Calculations with LDA, run in SIESTA, provide the band gaps of the 13 crystals that contain sodium below. Before these calculations, a relaxation with r2SCAN fixed the crystal structures. The mean atomic mass listed here derives from the formula and needs no calculation. Calculations of this kind do not show whether all of these crystals can be made. Some of them exist only on paper.

```
crystal     structure  band gap (eV)  mean atomic mass (u)
Na9Ga4           Cmcm           0.00                    37
Na4OsSN2       P4/mmm           0.00                    43
Na4MnSN2       P4/mmm           0.00                    26
NaGe5         P-42_1m           0.00                    64
NaSbS2           C2/m           0.30                    52
Na2CuF4        P2_1/c           0.44                    27
Na2PdC2         P-3m1           0.87                    35
NaSbO3           Pnma           1.40                    39
Na2HgSiO4      C222_1           1.64                    42
CsNaGe2Br6         Pm           2.85                    78
NaZr2BiO6          R3           3.17                    51
Na2ZnSiO4      C222_1           3.22                    25
NaScSe2O6        Pnma           3.79                    32
```

NaSbS2 and NaZr2BiO6 have nearly the same mean atomic mass (52 u and 51 u) but clearly different band gaps (0.30 eV and 3.17 eV). Knowing the mean atomic mass of a crystal here says little about its band gap. The mean band gap is 2.64 eV for the 5 crystals that contain oxygen and 0.56 eV for all other entries.